**Survey of mean nearest-neighbour distance and band gap in films that contain indium**

Using VASP with r2SCAN, we computed the mean nearest-neighbour distance and band gap for a set of 11 films that contain indium, listed in the table that follows.

```
crystal            crystal structure    film  mean nearest-neighbour distance (Å)  band gap (eV)
Ga3In2As4P(11-20)                R3m   4.1 Å                               2.4108           1.94
InBiTe2(11-20)                  R-3m   9.0 Å                               3.0150           0.36
GaIn2SbAs2(010)                   Cm   4.3 Å                               2.5165           1.59
GaInTeS2(010)                   Imm2  15.0 Å                               2.4084           2.12
GaInAs2(11-20)                   R3m   4.2 Å                               2.4510           1.91
In5Sb3P2(100)                   Imm2   6.6 Å                               2.6370           0.62
LaInPt(10-10)                  P-62m  19.8 Å                               2.9168           0.00
YSc2AlInN5(010)                 Imm2   9.2 Å                               2.1829           1.34
Ga2InAu2(0001)              P6_3/mmc   6.4 Å                               2.6057           0.00
InAlSb2(11-20)                  P3m1   8.9 Å                               2.7019           1.29
Ga2InSb3(100)                  I-4m2   6.6 Å                               2.6975           0.22
```

The mean nearest-neighbour distance spans from 2.1829 Å for YSc2AlInN5(010) up to 3.0150 Å for InBiTe2(11-20). As a rule, though not without exceptions, a crystal with a larger mean nearest-neighbour distance in this table has a smaller band gap. An exception to this trend shows up with InAlSb2(11-20) and Ga2InAu2(0001). Although InAlSb2(11-20) has the larger mean nearest-neighbour distance of the two (2.7019 Å against 2.6057 Å), its band gap is larger, at 1.29 eV against 0.00 eV. The mean nearest-neighbour distance hardly separates InAlSb2(11-20) from Ga2InSb3(100) (2.7019 Å against 2.6975 Å), while the band gap does, at 1.29 eV and 0.22 eV.